## Degree of spin polarisation near the Fermi level, density of states near the Fermi level and mean nearest-neighbour distance of crystals that contain iodine

For 6 crystals that contain iodine, the degree of spin polarisation near the Fermi level, density of states near the Fermi level and mean nearest-neighbour distance were calculated with vdW-DF-cx using SIESTA, and the results are collected in the table below. Note the mean atomic mass column: it comes straight from the formula rather than from the calculations.

```
crystal   structure  mean atomic mass (u)  degree of spin polarisation (%)  DOS within 0.2 eV of the Fermi level (states/eV per atom)  mean nearest-neighbour distance (Å)
VAlAs2I2         Cm                  80.3                            19.58                                                        0.3                                2.589
VGaAs2I2         Cm                  87.4                            32.32                                                        0.5                                2.597
CoI2      CdI2 type                 104.2                            61.97                                                        1.1                                2.675
VMoI6         P-31m                 113.5                            69.90                                                        0.6                                2.766
ScVAs2I2         Cm                  83.3                            75.77                                                        0.3                                2.632
ScVI6         P-31m                 107.2                            99.61                                                        0.8                                2.788
```

If the crystals are compared in pairs, the one with the higher degree of spin polarisation near the Fermi level usually also has the larger mean nearest-neighbour distance. ScVAs2I2 and CoI2 go against this tendency. The degree of spin polarisation near the Fermi level is higher for ScVAs2I2 (75.77 %) than for CoI2 (61.97 %), whereas the mean nearest-neighbour distance of ScVAs2I2, 2.632 Å, is smaller than that of CoI2, 2.675 Å. Averaged over the 3 crystals that contain arsenic, the degree of spin polarisation near the Fermi level is 42.56 %. The remaining crystals average 77.16 %. Of the crystals in the table, ScVI6 has the highest degree of spin polarisation near the Fermi level (99.61 %) and VAlAs2I2 the lowest degree of spin polarisation near the Fermi level (19.58 %).